Take 11 crystals of three elements. Their density, volume per atom and band gap, as listed below, were obtained from PBE+U calculations in SIESTA. The mean atomic mass is the exception among the columns. It follows from the formula alone.

| crystal | structure | density (g/cm³) | volume per atom (Å³) | mean atomic mass (u) | band gap (eV) |
|---|---|---|---|---|---|
| Mg2TiO4 | spinel | 3.4 | 11.09 | 23 | 4.472 |
| VPO5 | C2/m | 3.1 | 12.23 | 23 | 1.923 |
| TiSiO4 | C2 | 2.2 | 17.27 | 23 | 3.840 |
| TiGe2O6 | C2 | 3.5 | 15.36 | 32 | 3.707 |
| HfTi3O8 | Immm | 5.5 | 11.42 | 38 | 2.215 |
| TiRuO3 | Cc | 6.2 | 10.61 | 39 | 0.815 |
| TiRuO3 | R3c | 6.2 | 10.59 | 39 | 0.590 |
| Rb3MnF6 | I4/mmm | 3.7 | 19.26 | 43 | 1.989 |
| WMoO6 | P2_1 | 5.4 | 14.44 | 47 | 1.130 |
| Rb3RuF6 | I4/mmm | 3.8 | 20.34 | 47 | 0.223 |
| NaAuO2 | C2/m | 7.4 | 14.13 | 63 | 0.960 |

In the table, NaAuO2 has the highest density. That value is 7.4 g/cm³. At the other end sits TiSiO4, with 2.2 g/cm³. Put the density next to the mean atomic mass. Where the density is higher, the mean atomic mass is mostly higher as well. Compare HfTi3O8 with Rb3MnF6. The density is 5.5 g/cm³ for HfTi3O8 and 3.7 g/cm³ for Rb3MnF6. The mean atomic mass is 38 u for HfTi3O8 and 43 u for Rb3MnF6. So here the trend breaks, since the mean atomic mass of HfTi3O8 is lower. Rb3MnF6 has the heavier atoms, yet it is less dense than HfTi3O8. The reason is that its atoms take up more room. Its volume per atom is 19.26 Å³, against 11.42 Å³ for HfTi3O8. Density is mean atomic mass over volume per atom. So the extra volume outweighs the extra mass.